## Computed Poisson's ratio, linear thermal expansion coefficient at 300 K and mean nearest-neighbour distance of crystals of space group P4/mmm that contain sulfur

The table below gives the Poisson's ratio, linear thermal expansion coefficient at 300 K and mean nearest-neighbour distance of 13 crystals of space group P4/mmm that contain sulfur, all calculated with PET-OMAD-S in UPET.

| crystal | Poisson's ratio | linear thermal expansion at 300 K (×10⁻⁶/K) | mean nearest-neighbour distance (Å) |
|---|---|---|---|
| Na4SeS | 0.2476 | 28.30 | 2.859 |
| Li4SeS | 0.2024 | 28.08 | 2.491 |
| Ba2TeS | 0.2726 | 22.23 | 3.339 |
| Sr2TeS | 0.2565 | 19.20 | 3.160 |
| Cd3SnS4 | 0.3093 | 18.31 | 2.690 |
| CaMgS2 | 0.2287 | 17.89 | 2.718 |
| LaPbS2 | 0.3804 | 17.05 | 2.928 |
| CaPbS2 | 0.2666 | 16.73 | 2.894 |
| SrCaS2 | 0.2377 | 14.03 | 2.907 |
| Sr2SeS | 0.2489 | 13.42 | 3.045 |
| YScS2 | 0.2968 | 10.93 | 2.662 |
| Y2SeS | 0.3417 | 10.18 | 2.788 |
| Y2PS | 0.2642 | 7.98 | 2.765 |

The mean nearest-neighbour distance ranges from 2.491 Å for Li4SeS to 3.339 Å for Ba2TeS. I see no clear link between the Poisson's ratio and the mean nearest-neighbour distance here.